## Calculated maximum atomic spin moments of crystals that contain sulfur

Listed below are 11 crystals that contain sulfur with their maximum atomic spin moments, as obtained from LDA (VWN) calculations in FLEUR. Structures: relaxed with rev-vdW-DF2 prior to the calculations reported here. Mean atomic mass: obtained from the formula, not computed.

| crystal | structure | mean atomic mass (u) | max. spin moment of an atom (μB) |
|---|---|---|---|
| Ga2NiS4 | C2/m | 46.63 | 0.872 |
| CrSBr | Pmmn | 54.65 | 2.809 |
| MnSeS | P2/m | 55.32 | 2.627 |
| MoSn2S6 | C2/m | 58.41 | 0.000 |
| ZrVSe2S2 | P-3m1 | 60.70 | 0.927 |
| VMoSe2S2 | P3m1 | 61.49 | 0.177 |
| VPtS4 | P2/m | 62.38 | 1.001 |
| Mn2TeSeS2 | P2/m | 63.43 | 2.689 |
| MnTeS | P2/m | 71.53 | 2.678 |
| ReSnS4 | P3m1 | 72.19 | 0.523 |
| Re4Te7S | P3m1 | 139.17 | 0.000 |

MnTeS and ReSnS4 have nearly the same mean atomic mass (71.53 u and 72.19 u), but their maximum atomic spin moment differs clearly: 2.678 μB and 0.523 μB. Between mean atomic mass and maximum atomic spin moment there is no evident correlation here.